### Minimum direct gaps across crystals with the rock-salt structure

We calculated the minimum direct gaps of 9 crystals with the rock-salt structure. The method was G0W0@LDA, and the runs were done in ABINIT. The structures were relaxed beforehand. That was done with PBE. The mean atomic mass is the exception among the columns. It follows from the formula alone.

<table>
<tr><th>crystal</th><th>mean atomic mass (u)</th><th>minimum direct gap (eV)</th></tr>
<tr><td>NaF</td><td>20.99</td><td>10.67</td></tr>
<tr><td>SrS</td><td>59.84</td><td>4.74</td></tr>
<tr><td>RbI</td><td>106.18</td><td>5.88</td></tr>
<tr><td>SrTe</td><td>107.61</td><td>3.71</td></tr>
<tr><td>BaS</td><td>84.70</td><td>3.80</td></tr>
<tr><td>AgI</td><td>117.39</td><td>3.28</td></tr>
<tr><td>RbF</td><td>52.23</td><td>9.12</td></tr>
<tr><td>CaS</td><td>36.07</td><td>5.12</td></tr>
<tr><td>KH</td><td>20.05</td><td>5.89</td></tr>
</table>

Now compare the mean atomic mass with the minimum direct gap. Crystals whose mean atomic mass is higher mostly have a smaller minimum direct gap. This is a tendency, not a strict rule. Compare RbI with SrS. The mean atomic mass is 106.18 u for RbI and 59.84 u for SrS. The minimum direct gap is 5.88 eV for RbI and 4.74 eV for SrS. So here the trend breaks, since the minimum direct gap of RbI is larger.